**Crystals that contain potassium: formation energy, minimum optical phonon frequency and mean nearest-neighbour distance**

The formation energy, minimum optical phonon frequency and mean nearest-neighbour distance given here for 11 crystals that contain potassium are computed values. They come from MACE-MPA-0 calculations carried out with MACE. Unlike the other columns, the mean atomic mass is not computed. It is fixed by the composition.

| crystal | mean atomic mass (u) | formation energy (eV/atom) | min. optical phonon at Γ (cm⁻¹) | mean nearest-neighbour distance (Å) |
|---|---|---|---|---|
| KFe2Sb2 (I4/mmm) | 78.9 | -0.0474 | 72.3 | 2.774 |
| KLaHf2O6 (I-42m) | 63.1 | -3.4379 | -97.4 | 2.197 |
| K2BaS2 (P-3m1) | 55.9 | -1.4264 | 77.4 | 3.117 |
| K2TaNbS6 (Pmm2) | 54.4 | -0.9936 | 21.9 | 2.531 |
| KAg2PS4 (I-42m) | 51.8 | -0.4915 | 20.7 | 2.341 |
| KLaZr2O6 (Amm2) | 45.6 | -3.3042 | -34.9 | 2.200 |
| KLaZr2O6 (I-42m) | 45.6 | -3.2898 | -109.7 | 2.223 |
| K4BiPO5 (Amm2) | 43.3 | -1.6169 | -55.4 | 2.192 |
| KLiNb2S6 (R32) | 42.4 | -0.8540 | -143.1 | 2.510 |
| KLuTi2O6 (Amm2) | 40.6 | -3.1211 | 30.9 | 2.003 |
| KTaAl2O6 (P4mm) | 37.0 | -2.5048 | -62.9 | 1.983 |

Crystals with a higher mean atomic mass tend to have a larger mean nearest-neighbour distance. The trend is not strict. Compare KLaHf2O6 with KLiNb2S6. The mean atomic mass is 63.1 u for KLaHf2O6 and 42.4 u for KLiNb2S6. The mean nearest-neighbour distance, however, is 2.197 Å for KLaHf2O6 and 2.510 Å for KLiNb2S6, so that of KLaHf2O6 is smaller. Negative values in the phonon table stand for imaginary frequencies. An imaginary frequency shows that the structure is not stable in this form.